The table lists the distance to the site's neighbours and change in volume per atom of 13 point defects in crystals that contain indium, as calculated with MACE-MPA-0 in MACE 0.3.16.

```
crystal,crystal structure,defect,mean distance to neighbours (Å),change in volume (%)
InCuO2,C2/m,"Zn-doped, +0.75% biaxial strain in the (11-20) plane, cell of 36 atoms",1.83,-0.05
Al3InC3,P-6m2,16.7% N,2.09,-1.16
LiInO2,I4_1/amd,"Sn-doped, cell of 32 atoms",2.13,-0.64
In2CuO4,spinel,"Zn-doped, cell of 28 atoms",2.15,-2.61
ScGaInN3,P3m1,8.33% O,2.28,0.77
Sc4InN5,R-3m,6.67% O,2.32,-0.34
NbInO4,P2/c,"S-doped, cell of 24 atoms",2.38,4.18
InAgAsCl,P3m1,25% Zn,2.45,-2.52
InNi3,Cu3Au type,"Mn-doped, cell of 32 atoms",2.56,-1.60
InCu3O2,R-3m,16.7% Pb,2.68,9.34
Al2In2Sb3As,Pmm2,12.5% Ti,2.72,-0.73
In2TeSe,R-3m,25% P,2.85,-3.07
LiIn3,Cu3Au type,"Ga-doped, cell of 32 atoms",3.18,-1.04
```

Within this table, the change in volume per atom and the distance to the site's neighbours appear to be unrelated. For the 5 crystals that contain oxygen, the distance to the site's neighbours averages 2.23 Å. The other crystals average 2.56 Å.